We run the unnamed code with PBE+D4 on 9 crystals that contain oxygen and report their calculated band gaps in the table. Unlike the other columns, the mean atomic mass depends only on the formula.

| crystal | mean atomic mass (u) | band gap (eV) |
|---|---|---|
| AgO (CsCl type) | 61.9 | 0.0 |
| SrSnO3 (I4/mcm) | 50.9 | 1.8 |
| ZrO2 (Pca2_1) | 41.1 | 3.9 |
| ZnO (wurtzite) | 40.7 | 0.8 |
| Ga2O3 (corundum) | 37.5 | 2.7 |
| GeO2 (rutile) | 34.9 | 1.4 |
| MgO (zinc blende) | 20.2 | 3.6 |
| LiAlO2 (R-3m) | 16.5 | 6.4 |
| Li2O (antifluorite) | 10.0 | 5.0 |

The band gap ranges from 0.0 eV for AgO to 6.4 eV for LiAlO2. Crystals with a higher mean atomic mass mostly have a smaller band gap. One exception involves ZrO2 and GeO2. The mean atomic mass of ZrO2 is higher (41.1 u against 34.9 u), but its band gap is larger (3.9 eV against 1.4 eV). SrSnO3 and ZnO likewise break the pattern. SrSnO3 shows the higher mean atomic mass, 50.9 u compared with 40.7 u, but its band gap is larger, at 1.8 eV compared with 0.8 eV for ZnO. Compare ZrO2 and ZnO: the mean atomic mass is almost equal (41.1 u, 40.7 u), whereas the band gap differs clearly (3.9 eV, 0.8 eV).